For 16 crystals that contain nitrogen, the table gives the formation energy and elastic constant C13 as calculated with r2SCAN in VASP.

| crystal | formation energy (eV/atom) | C13 (GPa) |
|---|---|---|
| WN (WC type) | -0.1631 | 299.97 |
| VN (NiAs type) | -1.2517 | 201.08 |
| GaBN2 (P-4m2) | -0.6664 | 176.49 |
| CuAsN2 (I-42d) | 0.3510 | 140.74 |
| Sc4AlN5 (I4/m) | -1.9833 | 120.99 |
| AlBN2 (P3m1) | -1.1510 | 114.93 |
| ScInN2 (R-3m) | -1.0555 | 99.16 |
| ScIn5N6 (P31m) | -0.4214 | 98.00 |
| Al6AsN5 (P31m) | -1.3343 | 87.77 |
| Y3InN4 (R-3m) | -1.5138 | 87.35 |
| AlSiCN (P3m1) | -0.9874 | 79.61 |
| Al3As2N (I-4m2) | -0.6495 | 74.52 |
| CdGeN2 (R-3m) | 0.6670 | 66.42 |
| ThNCl (P4/nmm) | -2.4683 | 61.38 |
| BN (wurtzite) | -1.3398 | 59.40 |
| Ca3MgC4N8 (R-3m) | -0.9945 | 57.66 |

We find no clear link between formation energy and elastic constant C13 in these data. WN shows the highest elastic constant C13 in the table, at 299.97 GPa, while Ca3MgC4N8 has the lowest, at 57.66 GPa.